Using Quantum ESPRESSO 7.5 and PBEsol, the maximum shift of a host atom, density of states near the Fermi level, defect formation energy and outward shift of the neighbours were calculated for 13 point defects in crystals that contain lanthanum, as listed in the table below.

| crystal | crystal structure | defect | max. shift of a host atom (Å) | DOS within 0.4 eV of the Fermi level (states/eV per atom) | defect formation energy (eV) | mean outward shift of neighbours (Å) |
|---|---|---|---|---|---|---|
| LaMgNi4 | F-43m | Mg-on-Ni antisite, cell of 24 atoms | 0.081 | 0.754 | 0.64 | 0.054 |
| LaMnSi | P4/nmm | La-on-Mn antisite, cell of 24 atoms | 0.412 | 0.957 | 2.71 | 0.408 |
| LaCu2Ge2 | I4/mmm | La vacancy, cell of 24 atoms | 0.030 | 0.345 | 4.70 | -0.009 |
| LaRu2Si2 | I4/mmm | Si-on-Ru antisite, cell of 25 atoms | 0.122 | 0.555 | 1.67 | 0.105 |
| LaTlHg2 | Heusler | Tl-on-La antisite, cell of 32 atoms | 0.093 | 0.424 | 1.77 | -0.093 |
| LaAl3Au | I4mm | Au vacancy, cell of 24 atoms | 0.269 | 0.350 | 2.52 | -0.223 |
| LaYB4C4 | P4/m | La-on-Y antisite, cell of 40 atoms | 0.051 | 0.184 | 0.12 | 0.039 |
| LaYCuO4 | I4mm | La vacancy, cell of 34 atoms | 0.174 | 0.486 | 12.74 | 0.103 |
| La3InN | Pm-3m | In vacancy, cell of 39 atoms | 0.068 | 0.682 | 3.30 | 0.068 |
| LaIrSi3 | I4mm | Si vacancy (4-fold site), cell of 24 atoms | 0.067 | 0.361 | 2.47 | 0.030 |
| LaZn3Si2 | P6/mmm | Si vacancy, cell of 35 atoms | 0.142 | 0.429 | -0.10 | -0.054 |
| La3InC | Pm-3m | C vacancy, cell of 39 atoms | 0.119 | 0.773 | -0.06 | 0.119 |
| LaRh3B2 | P6/mmm | B vacancy, cell of 35 atoms | 0.127 | 0.461 | 0.97 | 0.099 |

Crystals with a higher density of states near the Fermi level mostly have a larger outward shift of the neighbours as well. It does not hold for the Tl-on-La antisite in LaTlHg2 and the La-on-Y antisite in LaYB4C4. Here the crystal with the higher density of states near the Fermi level, the Tl-on-La antisite in LaTlHg2 (0.424 states/eV per atom against 0.184 states/eV per atom), is also the one whose outward shift of the neighbours is smaller (-0.093 Å against 0.039 Å). Looking at the outward shift of the neighbours, the Au vacancy in LaAl3Au is at the low end of the table with -0.223 Å and the La-on-Mn antisite in LaMnSi at the high end with 0.408 Å. Defect energies are given for neutral defects, with atoms exchanged with the pure elements.